Here you find 11 films with (110) faces with their mean nearest-neighbour distance and surface energy, all calculated with PET-OMat-S using UPET.

| crystal | crystal structure | film | mean nearest-neighbour distance (Å) | surface energy (J/m²) |
|---|---|---|---|---|
| CdTe(110) | zinc blende | 9.4 Å | 2.8161 | 0.186 |
| WMo(110) | CsCl type | 6.7 Å | 2.6774 | 3.041 |
| MgHgS2(110) | P4/mmm | 5.3 Å | 2.6151 | 0.215 |
| Mn2WSn(110) | Heusler | 6.5 Å | 2.6048 | 1.706 |
| Tl2WCl6(110) | Fm-3m | 7.1 Å | 2.5812 | 0.044 |
| Cr3Se4(110) | C2/m | 10.5 Å | 2.4855 | 0.518 |
| InCuSe2(110) | I-42d | 6.2 Å | 2.4349 | 0.308 |
| FeCo(110) | CsCl type | 8.0 Å | 2.4151 | 2.315 |
| AlP(110) | zinc blende | 17.5 Å | 2.3658 | 0.890 |
| BeS(110) | zinc blende | 15.5 Å | 2.0808 | 0.615 |
| TaCrO4(110) | I4_1md | 9.3 Å | 1.9276 | 1.165 |

Of all entries, CdTe(110) has the largest mean nearest-neighbour distance, at 2.8161 Å, and TaCrO4(110) the smallest, at 1.9276 Å. I find no clear connection between mean nearest-neighbour distance and surface energy among these crystals.